Computed values of density and product of resistivity and mean free path for crystals with the Heusler structure

Listed below are 8 crystals with the Heusler structure with their density and product of resistivity and mean free path. The values were calculated in the unnamed plane-wave code at the r2SCAN level.

```
crystal,density (g/cm³),resistivity × mean free path (×10⁻¹⁶ Ω m²)
ZrAlNi2,6.9,9.6
Al2NiRu,7.1,13.3
AlGaNi2,7.5,7.2
YInCu2,7.7,14.5
AlCuRu2,9.4,5.3
AlCu2Pt,11.1,7.5
TiTaRu2,11.9,10.1
Ta2RuW,16.6,23.3
```

No crystal in the table had a product of resistivity and mean free path above that of Ta2RuW, which was 23.3 ×10⁻¹⁶ Ω m², or below that of AlCuRu2, which was 5.3 ×10⁻¹⁶ Ω m². The densities did not follow the products of resistivity and mean free path in any clear way. Of the crystals in the table, 5 contain aluminium. Their product of resistivity and mean free path averaged 8.6 ×10⁻¹⁶ Ω m², whereas the others averaged 16.0 ×10⁻¹⁶ Ω m².